Calculations with PET-OMAD-S in UPET 0.3.1 gave the surface energy and mean nearest-neighbour distance of 8 films that contain zinc, which are collected in the table.

| crystal | crystal structure | film | surface energy (J/m²) | mean nearest-neighbour distance (Å) |
|---|---|---|---|---|
| ZnGeN2(11-20) | R3m | 6.4 Å | 1.26 | 1.84 |
| ScZnAlPd(110) | F-43m | 4.5 Å | 1.26 | 2.58 |
| SrCaZn4P4(010) | C2/m | 6.0 Å | 0.82 | 2.48 |
| LaZnPO(101) | P4/nmm | 10.9 Å | 0.66 | 2.36 |
| BaZn2As2(101) | I4/mmm | 7.8 Å | 0.59 | 2.64 |
| ZnF2(110) | rutile | 10.2 Å | 0.50 | 1.99 |
| ZnS(11-20) | R3m | 7.6 Å | 0.48 | 2.26 |
| Zn2TeSe(11-20) | P3m1 | 6.3 Å | 0.29 | 2.44 |

A plot of the mean nearest-neighbour distance against the surface energy for these crystals would show no clear trend.